### Crystals that contain manganese: longitudinal speed of sound and Debye temperature

The table below gives the longitudinal speed of sound and Debye temperature of 9 crystals that contain manganese. All values come from r2SCAN calculations carried out in VASP.

| crystal | longitudinal speed of sound (km/s) | elastic Debye temperature (K) |
|---|---|---|
| Cs2MnF6 (Fm-3m) | 2.8 | 171.6 |
| MnTlF3 (cubic perovskite) | 4.1 | 278.3 |
| MnPt (R-3m) | 4.2 | 277.9 |
| CsMnF3 (cubic perovskite) | 4.8 | 343.3 |
| HfMnIrGe (F-43m) | 5.0 | 349.5 |
| RbMnF3 (cubic perovskite) | 5.3 | 380.0 |
| MnAl2 (fluorite) | 5.8 | 357.9 |
| TiMnIrGe (F-43m) | 5.9 | 448.9 |
| MnGaCo2 (Heusler) | 6.0 | 495.1 |

As a rule, though not without exception, the crystals with the higher longitudinal speed of sound also show the higher Debye temperature. MnPt and MnTlF3 depart from the trend. With a longitudinal speed of sound of 4.2 km/s, MnPt exceeds MnTlF3 (4.1 km/s), yet the Debye temperature of MnPt, 277.9 K, is lower than that of MnTlF3, 278.3 K.